**Crystals that contain cadmium: density and band gap**

This entry holds the density and band gap of 8 crystals that contain cadmium, as calculated with r2SCAN in VASP 6.6.1.

<table>
<tr><th>crystal</th><th>structure</th><th>density (g/cm³)</th><th>band gap (eV)</th></tr>
<tr><td>CdAgHCO3</td><td>P-6m2</td><td>5.496</td><td>2.253</td></tr>
<tr><td>AlGaCdSe4</td><td>I-4</td><td>4.781</td><td>2.161</td></tr>
<tr><td>ZnCd5Se4S2</td><td>R3</td><td>5.243</td><td>1.333</td></tr>
<tr><td>ZnCd3O4</td><td>P-6m2</td><td>6.630</td><td>0.000</td></tr>
<tr><td>Cd4Ge3SnAs8</td><td>C2</td><td>5.511</td><td>0.000</td></tr>
<tr><td>Cd4CI4</td><td>I4/mmm</td><td>6.783</td><td>0.000</td></tr>
<tr><td>CaCdGe</td><td>P-62m</td><td>5.407</td><td>0.000</td></tr>
<tr><td>Mg2CdPb</td><td>F-43m</td><td>6.256</td><td>0.000</td></tr>
</table>

Cd4CI4 has the highest density here, at 6.783 g/cm³, and AlGaCdSe4 the lowest, at 4.781 g/cm³. Broadly, a higher density comes with a smaller band gap in this table, although the pattern is not strict. Compare CdAgHCO3 and ZnCd5Se4S2: density 5.496 g/cm³ and 5.243 g/cm³, band gap 2.253 eV and 1.333 eV. Here the crystal with the higher density has the larger band gap, against the trend.